Young's modulus, volume per atom and bulk modulus calculated for crystals that contain tin

We calculated the Young's modulus, volume per atom and bulk modulus of 13 crystals that contain tin with PET-OMAD-S, using UPET, and collect the results in the table below. The mean atomic mass is determined by the composition and is therefore not an outcome of the calculations.

| crystal | Young's modulus (GPa) | volume per atom (Å³) | bulk modulus (GPa) | mean atomic mass (u) |
|---|---|---|---|---|
| Si3SnO8 (Cmmm) | 397.89 | 8.87 | 257.01 | 27.58 |
| HfSi2SnO8 (Cmmm) | 333.56 | 10.02 | 243.59 | 40.11 |
| HfSn5N8 (F-43m) | 259.54 | 13.18 | 183.94 | 63.15 |
| Ta6SnSb (F4_132) | 204.11 | 18.05 | 183.66 | 165.77 |
| SiGeSn2N4 (Pmc2_1) | 196.83 | 13.21 | 124.53 | 49.27 |
| Si4Ge2SnC3 (Imm2) | 178.56 | 14.91 | 123.89 | 41.23 |
| Cu5AgSn2 (Pm) | 102.72 | 14.57 | 109.28 | 82.88 |
| GeSn3C2 (P3m1) | 97.75 | 19.56 | 88.63 | 75.46 |
| GeSn (P2_1) | 61.57 | 24.89 | 44.22 | 95.67 |
| CdCu2SnTeSe3 (Aem2) | 50.57 | 25.28 | 55.88 | 90.34 |
| InCuAu2Sn (P3m1) | 40.41 | 19.37 | 90.60 | 138.20 |
| Cu2AgSn2 (C2/m) | 40.39 | 17.54 | 80.96 | 94.48 |
| WSnTeSe3 (C2/m) | 37.47 | 27.01 | 27.04 | 111.18 |

The Young's modulus ranges from 37.47 GPa for WSnTeSe3 to 397.89 GPa for Si3SnO8. A higher Young's modulus is, for most of the crystals, accompanied by a higher bulk modulus. Comparing GeSn and InCuAu2Sn shows a deviation from this behaviour, since GeSn combines a higher Young's modulus (61.57 GPa against 40.41 GPa) with a bulk modulus that is lower (44.22 GPa against 90.60 GPa). For the 4 crystals that contain silicon, we obtain a mean Young's modulus of 276.71 GPa, while the rest average 99.39 GPa.